The volume per atom and formation energy given here for 8 crystals that contain zirconium are computed values. They come from PBE calculations carried out with VASP.

| crystal | structure | volume per atom (Å³) | formation energy (eV/atom) |
|---|---|---|---|
| ZrCd2 | cubic Laves | 21.65 | -0.005 |
| ZrHfS3O | Immm | 20.51 | -1.800 |
| Zr4CoPt15 | P4/mmm | 16.22 | -0.817 |
| ZrN | P6_3/mmc | 14.22 | -1.609 |
| Zr3TiO8 | C222 | 13.86 | -3.338 |
| ZrFeC4 | I4/mmm | 8.97 | 0.718 |
| Zr2ZnInNi | Cmmm | 18.45 | -0.415 |
| ZrTiSn2O6 | P4mm | 14.33 | -2.376 |

The formation energy of ZrFeC4 is the highest in this set, at 0.718 eV/atom. At the other end, Zr3TiO8 has a formation energy of -3.338 eV/atom. Within this set, the volume per atom does not follow the formation energy in any evident way. The mean formation energy is -2.505 eV/atom for the 3 crystals that contain oxygen. It is -0.426 eV/atom for all other crystals listed.